### Crystals of space group Pmmm that contain oxygen: maximum atomic spin moment, density and formation energy

Here we compare 9 crystals of space group Pmmm that contain oxygen by their maximum atomic spin moment, density and formation energy. All values come from calculations with PBE in VASP.

| crystal | max. spin moment of an atom (μB) | density (g/cm³) | formation energy (eV/atom) |
|---|---|---|---|
| NbV2WO8 | 1.746 | 6.33 | -2.281 |
| NbV2MoO8 | 1.561 | 5.27 | -2.280 |
| TiNbV2O8 | 1.304 | 4.77 | -2.582 |
| LiScCr2O4 | 2.462 | 4.29 | -2.024 |
| TiVO4 | 1.026 | 4.35 | -2.680 |
| Cr3SiO8 | 2.119 | 4.66 | -2.055 |
| SrCoSO | 1.829 | 4.38 | -1.186 |
| LiScMn2O4 | 2.883 | 4.46 | -2.017 |
| TiNbMo2O8 | 0.263 | 5.64 | -2.311 |

As a rule, the formation energy is higher where the maximum atomic spin moment is larger. The tendency does not hold for LiScCr2O4 and SrCoSO. Although LiScCr2O4 has a larger maximum atomic spin moment (2.462 μB against 1.829 μB), its formation energy is lower than that of SrCoSO (-2.024 eV/atom against -1.186 eV/atom). The smallest maximum atomic spin moment belongs to TiNbMo2O8 (0.263 μB), the largest maximum atomic spin moment to LiScMn2O4 (2.883 μB).